**Point defects in crystals that contain germanium: gap between filled and empty levels, outward shift of the neighbours and defect formation energy**

The table lists the gap between filled and empty levels, outward shift of the neighbours and defect formation energy of 13 point defects in crystals that contain germanium, as calculated with r2SCAN in VASP.

```json
[
  {"crystal": "SiGeO4", "crystal structure": "Cmmm", "defect": "O vacancy (next to 1 Ge and 2 Si), cell of 23 atoms", "gap between filled and empty levels (eV)": 3.724, "mean outward shift of neighbours (Å)": -0.17, "defect formation energy (eV)": 5.15},
  {"crystal": "SiGeSn2O8", "crystal structure": "I-4", "defect": "O vacancy (next to 1 Ge), cell of 23 atoms", "gap between filled and empty levels (eV)": 1.764, "mean outward shift of neighbours (Å)": -0.27, "defect formation energy (eV)": 3.81},
  {"crystal": "Si3GeO8", "crystal structure": "C2", "defect": "Si vacancy (site 1 of 2), cell of 23 atoms", "gap between filled and empty levels (eV)": 1.506, "mean outward shift of neighbours (Å)": -0.24, "defect formation energy (eV)": 16.04},
  {"crystal": "ZrTi2GeO8", "crystal structure": "Pm", "defect": "O vacancy (site 7 of 8), cell of 23 atoms", "gap between filled and empty levels (eV)": 0.993, "mean outward shift of neighbours (Å)": -0.11, "defect formation energy (eV)": 6.19},
  {"crystal": "TiGeO4", "crystal structure": "P-42_1m", "defect": "O vacancy (next to 2 Ge and 1 Ti), cell of 23 atoms", "gap between filled and empty levels (eV)": 0.975, "mean outward shift of neighbours (Å)": -0.02, "defect formation energy (eV)": 4.82},
  {"crystal": "Si4Ge3", "crystal structure": "Cm", "defect": "Si-on-Ge antisite (site 1 of 6), cell of 28 atoms", "gap between filled and empty levels (eV)": 0.741, "mean outward shift of neighbours (Å)": -0.04, "defect formation energy (eV)": 0.02},
  {"crystal": "Ge2PbTe2Se", "crystal structure": "P3m1", "defect": "Ge-on-Pb antisite, cell of 24 atoms", "gap between filled and empty levels (eV)": 0.703, "mean outward shift of neighbours (Å)": -0.20, "defect formation energy (eV)": 0.87},
  {"crystal": "Zn4Si3GeN8", "crystal structure": "P1", "defect": "N vacancy (site 2 of 8), cell of 31 atoms", "gap between filled and empty levels (eV)": 0.641, "mean outward shift of neighbours (Å)": -0.06, "defect formation energy (eV)": 4.42},
  {"crystal": "SiGe3", "crystal structure": "C2/m", "defect": "Ge vacancy (next to 3 Ge and 1 Si), cell of 31 atoms", "gap between filled and empty levels (eV)": 0.000, "mean outward shift of neighbours (Å)": -0.26, "defect formation energy (eV)": 3.27},
  {"crystal": "SiGe5N8", "crystal structure": "R-3m", "defect": "N vacancy (next to 4 Ge), cell of 27 atoms", "gap between filled and empty levels (eV)": 0.000, "mean outward shift of neighbours (Å)": -0.02, "defect formation energy (eV)": 3.25},
  {"crystal": "Si2Ge", "crystal structure": "Imm2", "defect": "Ge vacancy, cell of 29 atoms", "gap between filled and empty levels (eV)": 0.000, "mean outward shift of neighbours (Å)": -0.26, "defect formation energy (eV)": 4.12},
  {"crystal": "SiGe", "crystal structure": "Imm2", "defect": "Si vacancy (site 5 of 5), cell of 31 atoms", "gap between filled and empty levels (eV)": 0.000, "mean outward shift of neighbours (Å)": -0.15, "defect formation energy (eV)": 3.20},
  {"crystal": "Si3Ge2", "crystal structure": "R3m", "defect": "Ge vacancy (site 3 of 4), cell of 29 atoms", "gap between filled and empty levels (eV)": 0.000, "mean outward shift of neighbours (Å)": -0.19, "defect formation energy (eV)": 3.83}
]
```

The outward shift of the neighbours and the gap between filled and empty levels vary largely independently of each other in the table.

All defects are taken as neutral. Their energies are given for atoms exchanged with the pure elements.